**Calculated density of states near the Fermi level and work function for films with (010) faces**

The rows hold 18 films with (010) faces. Their density of states near the Fermi level and work function are calculated values, obtained with r2SCAN+rVV10 in VASP. PBEsol was used for the relaxation that preceded these calculations.

```
crystal	crystal structure	film	DOS within 0.2 eV of the Fermi level (states/eV per atom)	work function (eV)
TiW(010)	Cmmm	9.0 Å	1.3	4.9
TiNbMo2(010)	Imm2	8.8 Å	1.0	4.6
AgW3(010)	Cmmm	4.4 Å	1.0	4.6
TiNi(010)	P2_1/m	11.9 Å	0.8	4.5
TiSi(010)	–	8 Å, Ti at the surface	0.7	3.6
HfTiN(010)	Cmmm	14.9 Å	0.7	3.7
HfTiGe2(010)	Amm2	7.6 Å	0.7	3.9
VWSi4(010)	Cmmm	7.8 Å	0.6	4.5
ScVB2(010)	P2_1/m	9.2 Å	0.6	3.7
YPt(010)	Pnma	9.0 Å	0.6	3.6
PdIrSi2(010)	Pmn2_1	10.8 Å	0.5	5.1
NbWSi2Ge2(010)	Cm	4.9 Å	0.5	4.8
NbAl(010)	Cmmm	19.3 Å	0.4	4.2
ZrTiN2(010)	Pmmn	8.8 Å	0.4	2.3
TiNbSi4(010)	P2_1/m	7.1 Å	0.4	4.5
TaWMo2Si8(010)	Cmm2	11.8 Å	0.3	4.6
Cu3Pt(010)	C2/m	8.1 Å	0.3	4.7
WMoSi4(010)	Cmmm	15.6 Å	0.2	4.7
```

Across these rows, work function and density of states near the Fermi level vary without a clear pattern. PdIrSi2(010) has the largest work function in the table, 5.1 eV. ZrTiN2(010) has the smallest work function, 2.3 eV.